# Calculated band gap, mean nearest-neighbour distance, density and formation energy across crystals that contain selenium

The table lists the band gap, mean nearest-neighbour distance, density and formation energy of 15 crystals that contain selenium, which we calculate with r2SCAN in VASP.

| crystal | structure | band gap (eV) | mean nearest-neighbour distance (Å) | density (g/cm³) | formation energy (eV/atom) |
|---|---|---|---|---|---|
| LiYSeO | P3m1 | 1.81 | 2.166 | 4.188 | -2.42 |
| YAgSe2 | P2_12_12_1 | 1.57 | 2.750 | 5.909 | -1.44 |
| Ca2InAgSe4 | I-42m | 1.69 | 2.676 | 4.045 | -1.25 |
| Mg5Cd2Se7 | Immm | 0.91 | 2.749 | 5.018 | -1.21 |
| MgZnSe2 | R3m | 2.24 | 2.483 | 4.206 | -1.14 |
| MgZn2Se3 | P3m1 | 2.11 | 2.469 | 4.550 | -1.04 |
| Bi2Se2ICl | Pmn2_1 | 1.79 | 2.848 | 6.067 | -0.65 |
| Cd4PbSe2S3 | I4mm | 0.00 | 2.698 | 6.619 | -0.63 |
| SnPb2TeSe2 | I4/mmm | 0.00 | 3.078 | 7.447 | -0.52 |
| CdCu2SnSe2S2 | Fmm2 | 0.20 | 2.388 | 5.275 | -0.49 |
| Sn4PbSe5 | I4/mmm | 0.00 | 2.985 | 6.458 | -0.46 |
| PdSbSe | P2_13 | 0.00 | 2.652 | 7.824 | -0.45 |
| Sn6Te2SeS3 | C2/m | 0.00 | 2.861 | 5.717 | -0.34 |
| TaVSe5 | Cmmm | 0.00 | 2.367 | 4.028 | -0.27 |
| Cu3Se2 | P-42_1m | 0.00 | 2.435 | 6.671 | -0.20 |

Crystals with a larger band gap mostly have a lower formation energy. One exception involves MgZn2Se3 and YAgSe2. The band gap of MgZn2Se3 is larger (2.11 eV against 1.57 eV), but its formation energy is higher (-1.04 eV/atom against -1.44 eV/atom). Despite a similar band gap, 1.81 eV for LiYSeO and 1.79 eV for Bi2Se2ICl, the two differ clearly in the formation energy: -2.42 eV/atom against -0.65 eV/atom.